## Calculated Fermi velocity and density of states near the Fermi level of elemental crystals

Here we have 17 elemental crystals. For each one the table gives the Fermi velocity and density of states near the Fermi level. These are calculated values, from r2SCAN runs in Quantum ESPRESSO 7.5. The crystal structures were relaxed beforehand, with PBEsol.

```
crystal  structure  mean Fermi velocity (×10⁵ m/s)  DOS within 0.2 eV of the Fermi level (states/eV per atom)
Y              hcp                            2.87                                                       1.79
Ru             bcc                            4.00                                                       1.79
Nb             bcc                            6.07                                                       1.39
Ta             bcc                            6.19                                                       1.26
W              fcc                            4.98                                                       1.24
Cs             bcc                            5.83                                                       1.18
Ta          P6/mmm                            4.58                                                       1.02
Rb             bcc                            8.15                                                       0.80
Re             hcp                            5.22                                                       0.73
K              bcc                            9.11                                                       0.68
Fe             bcc                            5.13                                                       0.62
Mo             bcc                            8.46                                                       0.54
Si             bcc                           19.49                                                       0.42
Si           Pm-3m                           13.86                                                       0.40
Cu        P6_3/mmc                           10.57                                                       0.28
Ag             bcc                           14.60                                                       0.26
Hg          P6/mmm                           11.57                                                       0.16
```

Start with the extremes. Si (bcc) has the highest Fermi velocity in the table, at 19.49 ×10⁵ m/s. Y has the lowest, at 2.87 ×10⁵ m/s. The density of states near the Fermi level and the Fermi velocity tend to move in opposite directions in this table. A crystal with a higher density of states near the Fermi level will most often have a lower Fermi velocity. A few may break the pattern. Here is a case that breaks the rule. Nb has a density of states near the Fermi level of 1.39 states/eV per atom, Ta (P6/mmm) one of 1.02 states/eV per atom. So the density of states near the Fermi level is higher for Nb. Its Fermi velocity is 6.07 ×10⁵ m/s, though, and that is higher than 4.58 ×10⁵ m/s for Ta (P6/mmm).